# Calculated maximum atomic spin moments for crystals of three elements

Calculated data: maximum atomic spin moments of 11 crystals of three elements. Method: SCAN. Program: VASP. Structures were relaxed with PBE before these calculations. Mean atomic mass comes from the formula alone, not from the calculations.

```
crystal                     max. spin moment of an atom (μB)  mean atomic mass (u)
TiTaAg2 (P4/mmm)                                         0.8                   111
NbRuO4 (Cmmm)                                            1.0                    43
Mn2SO (R-3m)                                             4.3                    39
LaFeTe3 (cubic perovskite)                               3.0                   116
KCrSe2 (R-3m)                                            3.1                    62
MnNi6O8 (Fm-3m)                                          2.7                    36
V2Mn2O7 (C2/m)                                           4.3                    29
RbMnTe2 (I-4m2)                                          4.2                    99
DyPdBi (half-Heusler)                                    4.7                   159
LaMnPb2 (I4/mmm)                                         4.2                   152
TiInO3 (R3c)                                             0.6                    42
```

In this table, mean atomic mass and maximum atomic spin moment show no clear relation. The largest maximum atomic spin moment is that of DyPdBi, at 4.7 μB. The smallest maximum atomic spin moment is that of TiInO3, at 0.6 μB. The mean maximum atomic spin moment is 3.9 μB over the 5 crystals that contain manganese. Over the others it is 2.2 μB.